## Table of mean nearest-neighbour distance and density for crystals that contain antimony

The 20 crystals that contain antimony in the table are listed with their mean nearest-neighbour distance and density. These were obtained from calculations with PBEsol in VASP 6.6.1.

| crystal | structure | mean nearest-neighbour distance (Å) | density (g/cm³) |
|---|---|---|---|
| Mg2AgSb | Heusler | 3.006 | 5.521 |
| Ga3InSb3As | Cm | 2.581 | 5.577 |
| Ti4Sb2AsP | P2/m | 2.522 | 6.141 |
| Al4GaSb5 | I-4 | 2.661 | 4.474 |
| NaSb | P6_3/mmc | 2.962 | 3.374 |
| In6Sb5As | P3m1 | 2.774 | 5.657 |
| In3SbP2 | Imm2 | 2.589 | 5.186 |
| Ca3Zn4Sb4 | Immm | 2.852 | 5.535 |
| Al4Tl4Sb3AsP4 | P3m1 | 2.546 | 5.757 |
| CdSnSb2 | Amm2 | 2.785 | 5.720 |
| BaCaMg4Sb4 | P2/m | 2.950 | 4.240 |
| Na2LiSb | P6_3mc | 2.916 | 2.805 |
| Al2B2SbP3 | Cm | 2.110 | 3.554 |
| ErYNi2Sb2 | P-4m2 | 2.713 | 8.328 |
| InAu2Sb | P4/mmm | 3.005 | 12.589 |
| Sc5Sb2N7 | I-4m2 | 2.133 | 4.399 |
| AlGa3In2Sb6 | C222 | 2.833 | 6.856 |
| CuSbSe2O8 | Pm | 1.744 | 4.522 |
| Zr4Co4Bi3Sb | P-43m | 2.634 | 9.821 |
| Al4Sb3As | R3m | 2.589 | 4.108 |

Sorting by the mean nearest-neighbour distance does not give any clear pattern in the density. With mean nearest-neighbour distance values of 2.661 Å and 2.634 Å, Al4GaSb5 and Zr4Co4Bi3Sb are nearly alike in this respect, yet their density is 4.474 g/cm³ and 9.821 g/cm³, respectively.